This record gives calculated change in volume per atom and density of states near the Fermi level for 9 titanium-doped crystals. The calculations were run in VASP with PBEsol.

```json
[
  {"crystal": "YRu3B2", "crystal structure": "P6/mmm", "defect": "Ti-doped, cell of 36 atoms", "change in volume (%)": -0.635, "DOS within 0.4 eV of the Fermi level (states/eV per atom)": 0.636},
  {"crystal": "Al2GaInSb4", "crystal structure": "P222", "defect": "Ti-doped, cell of 32 atoms", "change in volume (%)": 0.132, "DOS within 0.4 eV of the Fermi level (states/eV per atom)": 0.451},
  {"crystal": "TaW2N3", "crystal structure": "R32", "defect": "Ti-doped, +2% biaxial strain in the (0001) plane, cell of 24 atoms", "change in volume (%)": -0.731, "DOS within 0.4 eV of the Fermi level (states/eV per atom)": 0.442},
  {"crystal": "TaNbC2", "crystal structure": "P4/mmm", "defect": "Ti-doped, cell of 32 atoms", "change in volume (%)": -0.546, "DOS within 0.4 eV of the Fermi level (states/eV per atom)": 0.339},
  {"crystal": "ZrN", "crystal structure": "NiAs type", "defect": "Ti-doped, cell of 36 atoms", "change in volume (%)": -1.046, "DOS within 0.4 eV of the Fermi level (states/eV per atom)": 0.274},
  {"crystal": "ZrHfN2", "crystal structure": "P-3m1", "defect": "Ti-doped, cell of 32 atoms", "change in volume (%)": -0.950, "DOS within 0.4 eV of the Fermi level (states/eV per atom)": 0.268},
  {"crystal": "ZrHfCN", "crystal structure": "R3m", "defect": "Ti-doped, cell of 28 atoms", "change in volume (%)": -1.371, "DOS within 0.4 eV of the Fermi level (states/eV per atom)": 0.248},
  {"crystal": "YSb", "crystal structure": "rock salt", "defect": "Ti-doped, cell of 32 atoms", "change in volume (%)": -1.788, "DOS within 0.4 eV of the Fermi level (states/eV per atom)": 0.247},
  {"crystal": "YSc2N3", "crystal structure": "P-3m1", "defect": "Ti-doped, cell of 36 atoms", "change in volume (%)": -2.493, "DOS within 0.4 eV of the Fermi level (states/eV per atom)": 0.072}
]
```

Crystals with a larger change in volume per atom generally had a higher density of states near the Fermi level as well. Ti-doped Al2GaInSb4 and Ti-doped YRu3B2 went against this trend. Ti-doped Al2GaInSb4 had the larger change in volume per atom of the two (0.132 % against -0.635 %), yet its density of states near the Fermi level was lower: 0.451 states/eV per atom against 0.636 states/eV per atom. The upper end of the change in volume per atom range was 0.132 %, for Ti-doped Al2GaInSb4. The lower end was -2.493 %, for Ti-doped YSc2N3. Of the entries, 3 contain yttrium. Their mean change in volume per atom was -1.639 %, against -0.752 % for the others.